# Computed change in volume per atom, density of states near the Fermi level and distance to the site's neighbours for point defects in crystals that contain rhodium

Runs in the unnamed plane-wave code with PBE gave the change in volume per atom, density of states near the Fermi level and distance to the site's neighbours of the 8 point defects in crystals that contain rhodium listed in the table.

| crystal | crystal structure | defect | change in volume (%) | DOS within 0.4 eV of the Fermi level (states/eV per atom) | mean distance to neighbours (Å) |
|---|---|---|---|---|---|
| Al5Rh2 | P6_3/mmc | Ir-doped, cell of 28 atoms | 0.39 | 0.186 | 2.54 |
| Al6CoRh3Ru2 | Pmmm | 8.33% Fe | -0.30 | 0.364 | 2.58 |
| LiRh2Si2 | P4/mbm | Ge-doped, cell of 30 atoms | 0.79 | 0.271 | 2.65 |
| CoRh | R-3m | Ag-doped, cell of 32 atoms | 0.86 | 1.363 | 2.68 |
| Li2Ga4PtRh | R-3m | 14.3% Pd, +2% biaxial strain in the (0001) plane | 0.17 | 0.325 | 2.71 |
| CaRh2 | cubic Laves | Pd-doped, cell of 24 atoms | 0.38 | 0.982 | 2.72 |
| RhRu3 | P-6m2 | 3.7% Au, −0.5% biaxial strain in the (0001) plane | 0.44 | 0.997 | 2.72 |
| RhRu5 | Pmm2 | 10% Pt | 1.14 | 1.014 | 2.73 |

Crystals with a larger distance to the site's neighbours mostly had a higher density of states near the Fermi level as well. Against this tendency, the density of states near the Fermi level of Pd-doped CaRh2 (0.982 states/eV per atom) was lower than that of Ag-doped CoRh (1.363 states/eV per atom), even though Pd-doped CaRh2 had the larger distance to the site's neighbours (2.72 Å against 2.68 Å). The distance to the site's neighbours was largest for RhRu5 with 10% Pt (2.73 Å) and smallest for Ir-doped Al5Rh2 (2.54 Å).